Formation energy and mean nearest-neighbour distance of crystals of space group Cmmm

Here are 10 crystals of space group Cmmm. The columns show formation energy and mean nearest-neighbour distance. These are calculated values. The method is PET-OMat-S, and the program is UPET. The mean atomic mass is known from the formula alone. The calculations do not produce it.

```
crystal    formation energy (eV/atom)  mean nearest-neighbour distance (Å)  mean atomic mass (u)
MgAl2                           0.012                                2.923                  26.1
BaTaInSi2                      -0.025                                2.765                  97.9
FePd3                          -0.066                                2.738                  93.8
Sn3PbSe8                       -0.092                                2.716                  99.6
FeCoPd2                        -0.009                                2.673                  81.9
Zr2ZnInNi                      -0.416                                2.643                  84.3
LaGa2Ni                        -0.617                                2.637                  84.3
Fe2CoSn3                       -0.013                                2.627                  87.8
Al3Ni2Pt                       -0.739                                2.523                  65.6
Ti2Ta2CN                       -0.839                                2.098                  80.6
```

- Among these crystals, MgAl2 has the largest mean nearest-neighbour distance. Ti2Ta2CN has the smallest one.
- The mean nearest-neighbour distance tends to follow the formation energy. Crystals whose formation energy is higher mostly have a mean nearest-neighbour distance that is larger.
- Fe2CoSn3 and Sn3PbSe8 break this trend. Fe2CoSn3 has the higher formation energy of the two, -0.013 eV/atom against -0.092 eV/atom. Yet its mean nearest-neighbour distance is smaller: 2.627 Å against 2.716 Å.
- The same kind of exception appears with FeCoPd2 and BaTaInSi2. FeCoPd2 has the higher formation energy of the two. It has -0.009 eV/atom, and BaTaInSi2 has -0.025 eV/atom. The mean nearest-neighbour distance of FeCoPd2 is nonetheless smaller. FeCoPd2 has 2.673 Å, and BaTaInSi2 has 2.765 Å.

Not all of these crystals may be possible to make. Calculations of this kind cannot tell. Some are known only on paper.